Here we look at 9 films that contain nitrogen. Their minimum direct gap, ionisation energy, mean nearest-neighbour distance and electron affinity were calculated with PBEsol in VASP and are given in the table.

| crystal | crystal structure | film | minimum direct gap (eV) | ionisation energy (eV) | mean nearest-neighbour distance (Å) | electron affinity (eV) |
|---|---|---|---|---|---|---|
| Si2CN4(100) | Aea2 | 11.0 Å | 3.7 | 6.61 | 1.48 | 2.90 |
| ScGaN2(11-20) | R-3m | 4.7 Å | 0.2 | 3.87 | 2.03 | 3.71 |
| Y2ScBiN4(11-20) | – | 8 Å, Bi at the surface | 1.4 | 3.17 | 2.17 | 1.93 |
| GaNO4(100) | I-4 | 4.5 Å | 3.2 | 7.78 | 1.42 | 4.60 |
| InAlN2(11-20) | R3m | 8.2 Å | 0.9 | 5.19 | 1.92 | 4.37 |
| NaSi2N3(110) | Cmc2_1 | 4.8 Å | 3.1 | 4.25 | 1.81 | 1.44 |
| ScAl2N3(10-10) | – | 8 Å, Sc at the surface | 1.8 | 3.67 | 1.90 | 1.93 |
| Sc3AlN4(11-20) | R-3m | 6.2 Å | 1.4 | 3.70 | 2.00 | 2.68 |
| AlN(11-20) | wurtzite | 7.8 Å | 2.7 | 5.73 | 1.84 | 2.98 |

Crystals with a larger minimum direct gap mostly have a smaller mean nearest-neighbour distance. Y2ScBiN4(11-20) and InAlN2(11-20) go against this. Although Y2ScBiN4(11-20) has the larger minimum direct gap of the two, 1.4 eV against 0.9 eV, its mean nearest-neighbour distance is larger, 2.17 Å against 1.92 Å.